**Properties of crystals that contain gallium: elastic constant C12, elastic constant C44 and mean nearest-neighbour distance**

This table gives calculated elastic constant C12, elastic constant C44 and mean nearest-neighbour distance for 10 crystals that contain gallium. The calculations used PET-OMat-S+D3(BJ) and were run in UPET.

```
crystal      structure  C12 (GPa)  C44 (GPa)  mean nearest-neighbour distance (Å)
Ga5InSb6          P3m1         35         22                               2.6740
GaInSe2          P-6m2         23          8                               2.5600
GaInAs2           P3m1         47         25                               2.5131
Ga2TeS           P-6m2         21         12                               2.4761
Al4GaAs5           R3m         46         35                               2.4549
Al2Ga2InP5         R3m         50         38                               2.3712
Sc2GaIn2N5         R3m        133         88                               2.2352
YGaN2            P-4m2         58         21                               2.0734
Al2GaInN4       P4/mmm         45        173                               2.0417
GaIn2B3P3N3       P31m         71         58                               1.8018
```

At 2.6740 Å, Ga5InSb6 has the largest mean nearest-neighbour distance in the table, and GaIn2B3P3N3, at 1.8018 Å, has the smallest. Crystals with a higher elastic constant C44 generally have a smaller mean nearest-neighbour distance. Against this tendency, the mean nearest-neighbour distance of Al4GaAs5 is larger than that of YGaN2, 2.4549 Å as opposed to 2.0734 Å, even though Al4GaAs5 has the higher elastic constant C44 of the two (35 GPa as opposed to 21 GPa). A further exception is Ga5InSb6, whose elastic constant C44 of 22 GPa is higher than the 12 GPa of Ga2TeS, yet whose mean nearest-neighbour distance of 2.6740 Å is larger than that of Ga2TeS (2.4761 Å).